Point defects in crystals that contain titanium: maximum atomic spin moment and gap between filled and empty levels

Listed: maximum atomic spin moment and gap between filled and empty levels of 9 point defects in crystals that contain titanium, computed with LDA in CP2K. Relaxation of the structures was done earlier, with PBE, a different method.

| crystal | crystal structure | defect | max. spin moment of an atom (μB) | gap between filled and empty levels (eV) |
|---|---|---|---|---|
| TiMnO3 | R-3 | Mn-on-Ti antisite, cell of 40 atoms | 4.6 | 0.703 |
| TiO2 | Pnnm | O vacancy, +1.5% biaxial strain in the (100) plane, cell of 47 atoms | 0.0 | 0.000 |
| ZrTiO4 | I-4m2 | Zr vacancy, cell of 29 atoms | 1.2 | 0.123 |
| Mg2TiGeO6 | R3 | Bi-doped, cell of 40 atoms | 0.2 | 0.102 |
| PbTiO3 | I4/m | 12.5% V | 0.9 | 0.278 |
| TiSi2O6 | C2 | P-doped, cell of 36 atoms | 0.9 | 0.788 |
| Ti4Bi2O11 | C2/m | Si-doped, cell of 34 atoms | 0.7 | 0.631 |
| TiSn3O8 | C222 | F interstitial, cell of 37 atoms | 0.7 | 0.595 |
| TiHgN2 | P3m1 | Si-doped, cell of 36 atoms | 0.3 | 0.000 |

A larger maximum atomic spin moment mostly goes with a larger gap between filled and empty levels here. The trend is not followed by the Zr vacancy in ZrTiO4 and Si-doped Ti4Bi2O11. The maximum atomic spin moment of the Zr vacancy in ZrTiO4 is larger (1.2 μB, against 0.7 μB for Si-doped Ti4Bi2O11), while the gap between filled and empty levels of the Zr vacancy in ZrTiO4, at 0.123 eV, is smaller than the 0.631 eV of Si-doped Ti4Bi2O11.